Table of mean nearest-neighbour distance, formation energy and minimum direct gap for crystals of space group I4/mmm

The table lists the mean nearest-neighbour distance, formation energy and minimum direct gap of 12 crystals of space group I4/mmm. All values were calculated with r2SCAN in VASP 6.6.1.

| crystal | mean nearest-neighbour distance (Å) | formation energy (eV/atom) | minimum direct gap (eV) |
|---|---|---|---|
| Zr2N2O | 2.043 | -2.412 | 2.38 |
| ZnPb2Te2Se | 2.694 | -0.401 | 0.71 |
| K2PdH4 | 1.987 | -0.359 | 3.03 |
| Sn4PbTe5 | 3.176 | -0.310 | 0.30 |
| MgCu2S2 | 2.503 | -0.489 | 0.72 |
| Hf3Ti2O10 | 2.133 | -3.516 | 1.85 |
| BaC2 | 1.835 | -0.143 | 2.63 |
| CaCu2S2 | 2.518 | -1.003 | 1.41 |
| Bi2SeO2 | 2.516 | -1.069 | 1.77 |
| Sc2GaN3 | 2.149 | -1.489 | 0.91 |
| SnPb2Se3 | 3.034 | -0.587 | 0.18 |
| ScAg3Cl4F2 | 2.325 | -1.598 | 3.17 |

In mean nearest-neighbour distance, Sn4PbTe5 leads the table with 3.176 Å. BaC2 comes last with 1.835 Å. The mean nearest-neighbour distance tends to fall as the minimum direct gap rises. It is mostly smaller where the minimum direct gap is larger. Check ScAg3Cl4F2 and Zr2N2O for yourself. ScAg3Cl4F2 has the larger minimum direct gap (3.17 eV, against 2.38 eV for Zr2N2O), yet its mean nearest-neighbour distance (2.325 Å) is larger than that of Zr2N2O (2.043 Å). Another counterexample is CaCu2S2 compared with MgCu2S2. CaCu2S2 has the larger minimum direct gap (1.41 eV vs. 0.72 eV). Its mean nearest-neighbour distance is larger (2.518 Å vs. 2.503 Å).